## Computed mean nearest-neighbour distance and surface energy for films with (010) faces

We calculate mean nearest-neighbour distance and surface energy for 8 films with (010) faces with EAM, running LAMMPS, and list the results below.

```json
[
  {"crystal": "FeCo(010)", "crystal structure": "Cmmm", "film": "10.1 Å", "mean nearest-neighbour distance (Å)": 2.4348, "surface energy (J/m²)": 1.78},
  {"crystal": "Fe3CoNiPd(010)", "crystal structure": "Amm2", "film": "3.6 Å", "mean nearest-neighbour distance (Å)": 2.4894, "surface energy (J/m²)": 1.74},
  {"crystal": "FeMo(010)", "crystal structure": "Cmme", "film": "4.2 Å", "mean nearest-neighbour distance (Å)": 2.5330, "surface energy (J/m²)": 1.77},
  {"crystal": "AgW3(010)", "crystal structure": "Cmmm", "film": "4.4 Å", "mean nearest-neighbour distance (Å)": 2.7090, "surface energy (J/m²)": 2.02},
  {"crystal": "WMo3(010)", "crystal structure": "Cmmm", "film": "6.7 Å", "mean nearest-neighbour distance (Å)": 2.7104, "surface energy (J/m²)": 2.27},
  {"crystal": "W3Mo(010)", "crystal structure": "Cmmm", "film": "6.7 Å", "mean nearest-neighbour distance (Å)": 2.7168, "surface energy (J/m²)": 2.47},
  {"crystal": "W5Mo(010)", "crystal structure": "Cmmm", "film": "6.8 Å", "mean nearest-neighbour distance (Å)": 2.7190, "surface energy (J/m²)": 2.50},
  {"crystal": "TaW2(010)", "crystal structure": "Fmmm", "film": "9.2 Å", "mean nearest-neighbour distance (Å)": 2.7426, "surface energy (J/m²)": 2.35}
]
```

The surface energy and the mean nearest-neighbour distance tend to rise together here: a higher surface energy usually comes with a larger mean nearest-neighbour distance. FeCo(010) and Fe3CoNiPd(010) do not fit the tendency. With the higher surface energy (1.78 J/m² against 1.74 J/m²), FeCo(010) still has the smaller mean nearest-neighbour distance (2.4348 Å against 2.4894 Å). The mean nearest-neighbour distance spans from 2.4348 Å for FeCo(010) to 2.7426 Å for TaW2(010).